### Calculated outward shift of the neighbours and maximum shift of a host atom of nickel vacancies in crystals that contain nickel

The table lists the outward shift of the neighbours and maximum shift of a host atom of 10 nickel vacancies in crystals that contain nickel, calculated with EAM in LAMMPS.

| crystal | crystal structure | defect | mean outward shift of neighbours (Å) | max. shift of a host atom (Å) |
|---|---|---|---|---|
| Al7Ni | C2/m | Ni vacancy, cell of 31 atoms | 0.02 | 0.08 |
| NiAu | R-3m | Ni vacancy, cell of 31 atoms | 0.01 | 0.08 |
| ZrNi3 | P6_3/mmc | Ni vacancy, cell of 23 atoms | -0.01 | 0.44 |
| FeNi4Pd2Pt | Pmm2 | Ni vacancy (site 2 of 4), −0.5% biaxial strain in the (010) plane, cell of 31 atoms | -0.03 | 0.08 |
| Zr2Ni | I4/mcm | Ni vacancy, cell of 23 atoms | -0.03 | 0.04 |
| Al3Ni2 | P-3m1 | Ni vacancy, cell of 29 atoms | -0.04 | 0.23 |
| Fe2CoNi5 | Pmmm | Ni vacancy (site 4 of 4), cell of 31 atoms | -0.04 | 0.07 |
| AlNi | CsCl type | Ni vacancy, cell of 31 atoms | -0.06 | 0.06 |
| Al2Ni | CdI2 type | Ni vacancy, cell of 26 atoms | -0.06 | 0.07 |
| NiCuPt | half-Heusler | Ni vacancy, cell of 23 atoms | -0.73 | 0.73 |

Compared across the table, maximum shift of a host atom and outward shift of the neighbours follow no evident pattern. The Ni vacancy in NiCuPt sits at the bottom of the outward shift of the neighbours range with -0.73 Å, and the Ni vacancy in Al7Ni at the top with 0.02 Å.